Selected crystals that contain niobium and their calculated formation energy and mean nearest-neighbour distance

The following table presents the formation energy and mean nearest-neighbour distance of 11 crystals that contain niobium, as calculated with LDA using SIESTA. The mean atomic mass given in the table is not a result of the calculations. It follows directly from the chemical formula.

| crystal | structure | formation energy (eV/atom) | mean atomic mass (u) | mean nearest-neighbour distance (Å) |
|---|---|---|---|---|
| NbBiSe4 | Pmn2_1 | -0.519 | 103 | 2.61 |
| Nb4AsP3 | Cc | -1.015 | 67 | 2.52 |
| Ta3NbP4 | C2 | -1.067 | 95 | 2.50 |
| Ti2NbMoS8 | P-6m2 | -1.344 | 45 | 2.41 |
| NbS2 | P6_3/mmc | -1.364 | 52 | 2.45 |
| Ta3Nb3PN5 | C2 | -1.474 | 77 | 2.19 |
| ZrTa2Nb2MoN6 | P-6 | -1.714 | 68 | 2.06 |
| NbWO5 | Amm2 | -2.838 | 51 | 1.89 |
| NaNbO3 | Amm2 | -2.887 | 33 | 2.02 |
| KNaTaNbO6 | Pmmm | -3.031 | 43 | 2.13 |
| Sc2TaNbO8 | P2 | -3.694 | 41 | 1.94 |

The mean nearest-neighbour distance ranges from 1.89 Å for NbWO5 to 2.61 Å for NbBiSe4. In general, the formation energy tends to be higher where the mean nearest-neighbour distance is larger. KNaTaNbO6 and NbWO5 do not follow the tendency. The mean nearest-neighbour distance is 2.13 Å for KNaTaNbO6 and 1.89 Å for NbWO5, so larger for KNaTaNbO6, while the formation energy of KNaTaNbO6 (-3.031 eV/atom) is lower than that of NbWO5 (-2.838 eV/atom).